The table below lists the outward shift of the neighbours and gap between filled and empty levels of 10 point defects in crystals that contain oxygen. All values were calculated with r2SCAN in the unnamed code.

| crystal | crystal structure | defect | mean outward shift of neighbours (Å) | gap between filled and empty levels (eV) |
|---|---|---|---|---|
| LiCr3O8 | Pnnm | O vacancy (site 1 of 3), cell of 47 atoms | 0.18 | 0.387 |
| MgZnSn2O6 | R3 | Zn vacancy, cell of 39 atoms | 0.18 | 0.049 |
| InCuO2 | P6_3/mmc | Cu vacancy, cell of 31 atoms | 0.07 | 0.000 |
| MnAl2O4 | spinel | Mn vacancy, cell of 27 atoms | 0.07 | 0.000 |
| AlGa3O6 | R3 | Ga-on-Al antisite, cell of 40 atoms | 0.05 | 4.120 |
| ZrHf3O8 | Pmm2 | Hf vacancy (site 1 of 2), cell of 23 atoms | 0.04 | 0.762 |
| Mg3Zn5O8 | Cm | Mg-on-Zn antisite (site 2 of 4), cell of 32 atoms | -0.01 | 2.269 |
| ScTaO4 | P2/c | O vacancy (next to 2 Sc and 1 Ta), cell of 23 atoms | -0.02 | 1.223 |
| MgZnO2 | Pmc2_1 | O vacancy (site 1 of 2), cell of 31 atoms | -0.09 | 2.631 |
| LuScSi2O7 | C2 | O vacancy (site 3 of 4), cell of 32 atoms | -0.29 | 4.233 |

In general, the outward shift of the neighbours falls as the gap between filled and empty levels rises, though not in every case. The Ga-on-Al antisite in AlGa3O6 and the O vacancy in ScTaO4 run against this tendency. The Ga-on-Al antisite in AlGa3O6 has the larger gap between filled and empty levels (4.120 eV against 1.223 eV), yet its outward shift of the neighbours is larger (0.05 Å against -0.02 Å).